For 15 films with (100) faces that contain molybdenum, MACE 0.3.16 calculations at the MACE-MPA-0 level give the surface energy and mean nearest-neighbour distance shown below.

```
crystal,crystal structure,film,surface energy (J/m²),mean nearest-neighbour distance (Å)
Sr2RuMoO6(100),I4/m,5.6 Å,0.825,1.9905
MoO2(100),P4_2/mnm,11.7 Å,1.125,2.0004
WMoN(100),I-4m2,4.2 Å,1.948,2.0988
CoNiMoSi6(100),I4mm,7.3 Å,1.419,2.3022
VCo2MoSi2(100),Pmn2_1,7.1 Å,2.807,2.3279
AlFeMo(100),I4mm,7.1 Å,2.663,2.4764
TiMoSi2Ge2(100),C2,4.2 Å,1.308,2.5283
TiMo5(100),P2/m,8.3 Å,3.306,2.5939
WMo5(100),P2/m,8.2 Å,3.276,2.6134
MoAs2(100),I4/mmm,6.7 Å,0.748,2.6135
NbMo(100),P2/m,6.5 Å,2.857,2.6322
W2Mo3(100),C2/m,12.8 Å,3.147,2.6677
WMo4(100),C2/m,12.9 Å,3.154,2.6810
NbW2Mo3(100),C2/m,14.2 Å,3.811,2.7032
NbW2Mo2(100),C2/m,19.6 Å,3.728,2.7253
```

A larger mean nearest-neighbour distance tends to go with a higher surface energy. MoAs2(100) and WMoN(100) break the pattern. The mean nearest-neighbour distance of MoAs2(100) is larger (2.6135 Å against 2.0988 Å), but its surface energy is lower (0.748 J/m² against 1.948 J/m²). A further exception is NbMo(100) against TiMo5(100): its mean nearest-neighbour distance is larger (2.6322 Å against 2.5939 Å), but its surface energy is lower (2.857 J/m² against 3.306 J/m²). The mean nearest-neighbour distance of WMo5(100) (2.6134 Å) is close to that of MoAs2(100) (2.6135 Å). Their surface energies, 3.276 J/m² and 0.748 J/m², are not.